### Table of lattice parameter a, density of states near the Fermi level and Fermi velocity for crystals of space group I4/mmm that contain platinum

Calculations with PBE in SIESTA provided the lattice parameter a, density of states near the Fermi level and Fermi velocity of the 6 crystals of space group I4/mmm that contain platinum listed here.

<table>
<tr><th>crystal</th><th>a (Å)</th><th>DOS within 0.2 eV of the Fermi level (states/eV per atom)</th><th>mean Fermi velocity (×10⁵ m/s)</th></tr>
<tr><td>Cu2PtRh</td><td>3.8634</td><td>1.53</td><td>2.42</td></tr>
<tr><td>PtRhIr2</td><td>3.8818</td><td>1.36</td><td>4.23</td></tr>
<tr><td>PtRhRu2</td><td>3.8289</td><td>1.31</td><td>4.61</td></tr>
<tr><td>VPt3</td><td>3.8845</td><td>0.90</td><td>3.21</td></tr>
<tr><td>Pt3W</td><td>3.9127</td><td>0.70</td><td>4.19</td></tr>
<tr><td>Pt2Si</td><td>3.9772</td><td>0.25</td><td>10.57</td></tr>
</table>

The lattice parameter a and the density of states near the Fermi level tend to run in opposite directions: a larger lattice parameter a usually comes with a lower density of states near the Fermi level. The tendency fails for Cu2PtRh and PtRhRu2. Although Cu2PtRh has the larger lattice parameter a, 3.8634 Å against 3.8289 Å, its density of states near the Fermi level of 1.53 states/eV per atom is higher than the 1.31 states/eV per atom of PtRhRu2. Crystals that contain rhodium, 3 in this table, reach a mean lattice parameter a of 3.8580 Å. The remaining crystals have a mean of 3.9248 Å.